**Calculated density, formation energy, band gap and volume per atom of crystals of space group Pmm2 that contain tellurium**

For 8 crystals of space group Pmm2 that contain tellurium, we report the density, formation energy, band gap and volume per atom as obtained from calculations with PBE, run in the unnamed plane-wave code.

| crystal | density (g/cm³) | formation energy (eV/atom) | band gap (eV) | volume per atom (Å³) |
|---|---|---|---|---|
| MgZn2Te3 | 4.782 | -0.5899 | 1.34 | 31.127 |
| Pb4Te2SeS | 7.740 | -0.4598 | 0.46 | 32.047 |
| Zn2Cd2TeSe3 | 5.343 | -0.5949 | 0.39 | 27.976 |
| NaAsTeS | 4.165 | -0.2813 | 0.00 | 25.670 |
| NaSbTeS | 4.630 | -0.4316 | 0.00 | 27.293 |
| NaInTeS | 4.816 | -0.5225 | 0.00 | 25.640 |
| LiInTeO | 4.995 | -0.9327 | 0.00 | 22.052 |
| NaBiTeS | 5.692 | -0.4985 | 0.00 | 28.561 |

Of all entries, Pb4Te2SeS has the largest volume per atom, at 32.047 Å³, while LiInTeO has the smallest volume per atom, at 22.052 Å³. The volumes per atom and band gaps in the table broadly rise together, so that a crystal with a larger volume per atom usually also has a larger band gap. Set against MgZn2Te3, Pb4Te2SeS breaks the pattern: with 32.047 Å³ its volume per atom is larger than the 31.127 Å³ of MgZn2Te3, but with 0.46 eV its band gap is smaller than the 1.34 eV of MgZn2Te3. In the series NaAsTeS 25.670 Å³, NaSbTeS 27.293 Å³, NaBiTeS 28.561 Å³, where only one element changes as it moves down its group, the volume per atom rises at every step.